### Table of substitution energy, maximum atomic spin moment and change in volume per atom for selenium-doped crystals that contain chlorine

This entry collects substitution energy, maximum atomic spin moment and change in volume per atom for 6 selenium-doped crystals that contain chlorine. None of the values is measured: I calculated all of them in GPAW with PBEsol.

```
crystal,crystal structure,defect,substitution energy (eV),max. spin moment of an atom (μB),change in volume (%)
CsICl2,R-3m,"Se-doped, cell of 32 atoms",1.48,0.302,-1.320
Sr2H2BrCl,P4mm,"Se-doped, cell of 24 atoms",2.88,0.227,0.864
Cs2LiInCl4,P4mm,"Se-doped, cell of 32 atoms",3.46,0.341,0.416
CsCl,CsCl type,"Se-doped, cell of 32 atoms",3.43,0.343,1.101
Li2BrCl,Imma,"Se-doped, cell of 32 atoms",2.91,0.317,0.027
LiCl,rock salt,"Se-doped, cell of 54 atoms",3.61,0.318,0.896
```

I see a general tendency for the maximum atomic spin moment to be larger in crystals whose substitution energy is higher. Compare Se-doped LiCl and Se-doped CsCl. Although the substitution energy of Se-doped LiCl (3.61 eV) is higher than that of Se-doped CsCl (3.43 eV), the maximum atomic spin moment of Se-doped LiCl (0.318 μB) is smaller than that of Se-doped CsCl (0.343 μB). I compared the 3 crystals that contain caesium with the remainder. Their mean maximum atomic spin moment is 0.329 μB, that of the others 0.287 μB. Of the crystals listed, Se-doped CsCl has the largest maximum atomic spin moment, 0.343 μB, and Se-doped Sr2H2BrCl the smallest, 0.227 μB. Compare Se-doped Sr2H2BrCl and Se-doped Li2BrCl: similar substitution energy, 2.88 eV and 2.91 eV, but distinctly different maximum atomic spin moment, 0.227 μB and 0.317 μB. The defect energies are for neutral defects, with atoms exchanged with the pure elements.